**Change in volume per atom and distance to the site's neighbours of chromium-doped crystals**

This update covers 8 chromium-doped crystals, with the change in volume per atom and distance to the site's neighbours of each calculated with MACE-MPA-0 in MACE 0.3.16.

| crystal | crystal structure | defect | change in volume (%) | mean distance to neighbours (Å) |
|---|---|---|---|---|
| BiFeO3 | R3c | Cr-doped, cell of 40 atoms | -2.498 | 2.1294 |
| SnO2 | Pa-3 | Cr-doped, cell of 24 atoms | -2.441 | 2.0496 |
| TaSiC2 | P6_3mc | Cr-doped, cell of 32 atoms | -2.329 | 1.9393 |
| TaNbC2 | C2/m | Cr-doped, cell of 32 atoms | -1.248 | 2.1994 |
| MnHgSe2 | Cm | Cr-doped, cell of 32 atoms | -0.429 | 2.5549 |
| MnPt3 | Cu3Au type | Cr-doped, cell of 32 atoms | -0.112 | 2.7661 |
| Co | fcc | Cr-doped, cell of 27 atoms | -0.074 | 2.4904 |
| ZrSiO4 | I4_1/amd | Cr-doped, cell of 48 atoms | 0.929 | 1.7610 |

Of the crystals in the table, Cr-doped ZrSiO4 has the largest change in volume per atom, at 0.929 %, and Cr-doped BiFeO3 the smallest, at -2.498 %. We see no clear relation between the distance to the site's neighbours and the change in volume per atom in this table.